For 6 crystals of four elements, we calculated the formation energy, maximum atomic spin moment and volume per atom. The calculations used PBE+U and were carried out in VASP.

```
crystal      structure  formation energy (eV/atom)  max. spin moment of an atom (μB)  volume per atom (Å³)
Cs2Mn2Pb2O7      P-3m1                       −1.65                              3.21                 21.53
KZn3NiF9         P-6c2                       −2.57                              1.85                 17.83
Eu4Rh3Ir7B4       R-3m                       −0.47                              6.68                 15.75
Mn3SnPbO9           Cc                       −1.51                              3.83                 13.71
TiMn4SnO8        I-4m2                       −2.34                              4.59                 12.43
ScNiBO4         Pmc2_1                       −2.80                              1.80                 10.42
```

As a rule, the formation energy is higher where the maximum atomic spin moment is larger. Compare TiMn4SnO8 with Cs2Mn2Pb2O7. The maximum atomic spin moment is 4.59 μB for TiMn4SnO8 and 3.21 μB for Cs2Mn2Pb2O7. The formation energy is −2.34 eV/atom for TiMn4SnO8 and −1.65 eV/atom for Cs2Mn2Pb2O7. So TiMn4SnO8 has the larger maximum atomic spin moment but the lower formation energy. At the top of the formation energy scale sits Eu4Rh3Ir7B4, with −0.47 eV/atom. At the bottom sits ScNiBO4, with −2.80 eV/atom.